Ionisation energy, electron affinity and minimum direct gap for a set of films with (010) faces

The ionisation energy, electron affinity and minimum direct gap of 13 films with (010) faces were calculated with GPAW at the PBE level and are collected in the table. The geometries used here come from an earlier relaxation with PBEsol.

| crystal | crystal structure | film | ionisation energy (eV) | electron affinity (eV) | minimum direct gap (eV) |
|---|---|---|---|---|---|
| CdBiBrO2(010) | P2_1/m | 4.2 Å | 6.56 | 3.490 | 3.07 |
| Al3GaP4(010) | Cm | 7.7 Å | 5.80 | 3.921 | 1.88 |
| ZnPbS2(010) | Cm | 3.7 Å | 5.40 | 2.847 | 2.56 |
| AlBN2(010) | Pmc2_1 | 10.0 Å | 5.23 | 3.125 | 2.20 |
| ZnCd3HgTe5(010) | Cm | 6.8 Å | 5.10 | 3.633 | 1.47 |
| Cu2BrCl(010) | Pmc2_1 | 19.9 Å | 5.00 | 4.130 | 0.87 |
| GaInAsP(010) | Cm | 10.2 Å | 4.99 | 4.036 | 1.16 |
| OsSbSe(010) | P2_1/c | 12.6 Å | 4.72 | 4.502 | 0.41 |
| Si5Ge(010) | Imm2 | 11.6 Å, H-capped | 4.58 | 3.644 | 0.94 |
| In3Sb2P(010) | Imm2 | 13.4 Å | 4.55 | 4.158 | 0.39 |
| Al4Ga3In2N9(010) | – | 14 Å, In at the surface | 4.52 | 4.183 | 0.33 |
| AlIn2Sb2As(010) | Imm2 | 19.9 Å | 4.41 | 3.990 | 0.42 |
| Y2Al4Ga3N9(010) | – | 14 Å, Y at the surface | 2.88 | 1.792 | 1.10 |

In most cases a crystal with a larger electron affinity has a smaller minimum direct gap. Not every pair fits. CdBiBrO2(010) has an electron affinity of 3.490 eV and Y2Al4Ga3N9(010) one of 1.792 eV, yet the minimum direct gap of CdBiBrO2(010) (3.07 eV) is larger than that of Y2Al4Ga3N9(010) (1.10 eV).